### Calculated values of band gap and formation energy across crystals that contain sulfur

For 8 crystals that contain sulfur, the band gap and formation energy were calculated with PBEsol using Quantum ESPRESSO, and the results are collected in the table below.

| crystal | structure | band gap (eV) | formation energy (eV/atom) |
|---|---|---|---|
| Mg2SO | P4/mmm | 3.1 | −1.775 |
| NbInS2O2 | P2_1 | 1.5 | −1.496 |
| KY3TeSeS3 | P-6 | 1.0 | −1.331 |
| CdZnS2 | P-6m2 | 0.5 | −0.532 |
| Cd8Se5S3 | P2/m | 0.0 | −0.484 |
| Cd3HgTe2S2 | Cm | 0.0 | −0.359 |
| CdHg4S5 | R3m | 0.0 | −0.268 |
| Hg5TeSe2S2 | I-4m2 | 0.0 | −0.160 |

The band gap and the formation energy broadly move in opposite directions: crystals with a larger band gap mostly show a lower formation energy. The 4 crystals that contain cadmium have a mean band gap of 0.1 eV, compared with 1.4 eV for the rest.

As is usual for PBEsol, the band gaps here are likely to be smaller than those measured. Calculations of this kind do not show whether all of these crystals can be made, and some of them exist only on paper.